### Computed defect formation energy and maximum shift of a host atom for point defects in crystals that contain beryllium

The table lists defect formation energy and maximum shift of a host atom for 12 point defects in crystals that contain beryllium, all computed with SevenNet-l3i5 in SevenNet.

```
crystal,crystal structure,defect,defect formation energy (eV),max. shift of a host atom (Å)
BeSO4,I-4,"Be interstitial, cell of 31 atoms",-0.48,1.192
BeCdSeS,Pmm2,"Cu interstitial, cell of 33 atoms",0.90,0.480
MgBeO2,P3m1,"O vacancy (next to 3 Be and 1 Mg), cell of 35 atoms",6.47,0.391
Ti3Be2Ga,P-3m1,"Be-on-Ti antisite (next to 6 Be, 2 Ga and 6 Ti), cell of 36 atoms",0.82,0.299
Zn2BeCdS4,P3m1,"Zn-on-Cd antisite, cell of 32 atoms",-0.57,0.201
SrBe3O4,P-62c,"O vacancy (3-fold site), cell of 47 atoms",6.71,0.135
ZrBeSi,P6_3/mmc,"Si vacancy, cell of 23 atoms",2.56,0.117
BeCd3Se2S2,P3m1,"S-on-Se antisite (next to 3 Be and 1 Cd), cell of 32 atoms",0.09,0.108
Zn3Be2SeS4,R3m,"Se-on-S antisite (site 2 of 4), cell of 40 atoms",0.52,0.103
LiBeCuIr,F-43m,"Be-on-Ir antisite, cell of 32 atoms",1.06,0.086
HfBe5,P6/mmm,"Be vacancy (8-fold site), cell of 53 atoms",1.84,0.080
ZnBe4Cu,F-43m,"Cu-on-Zn antisite, cell of 48 atoms",-0.69,0.048
```

The maximum shift of a host atom says little about the defect formation energy here. At 1.192 Å, the maximum shift of a host atom of the Be interstitial in BeSO4 is the largest here. The maximum shift of a host atom of the Cu-on-Zn antisite in ZnBe4Cu, 0.048 Å, is the smallest. The maximum shift of a host atom averages 0.573 Å over the 3 crystals that contain oxygen and 0.169 Å over the rest. Energies refer to neutral defects, and the pure elements serve as the reservoir for exchanged atoms.